## Table of longitudinal speed of sound and elastic constant C11 for crystals of space group P4/mmm

Calculations with LDA, run in SIESTA, provide the longitudinal speed of sound and elastic constant C11 of the 7 crystals of space group P4/mmm below.

| crystal | longitudinal speed of sound (km/s) | C11 (GPa) |
|---|---|---|
| HgCdTe2 | 3.4 | 102.0 |
| TaNbGe2 | 5.0 | 253.7 |
| TaNbSi2 | 5.6 | 264.1 |
| ZnPd | 5.0 | 274.4 |
| Mg3ZnO4 | 8.6 | 339.6 |
| ScInN2 | 7.4 | 399.4 |
| TaNbC2 | 7.8 | 667.9 |

In most pairs of crystals, the one with the higher elastic constant C11 also has the higher longitudinal speed of sound. One exception involves ZnPd and TaNbSi2. The elastic constant C11 of ZnPd (274.4 GPa) exceeds that of TaNbSi2 (264.1 GPa), while its longitudinal speed of sound (5.0 km/s) is lower than that of TaNbSi2 (5.6 km/s). In the series TaNbC2 667.9 GPa, TaNbSi2 264.1 GPa, TaNbGe2 253.7 GPa, one element moves down its group of the periodic table, and the elastic constant C11 falls at each step.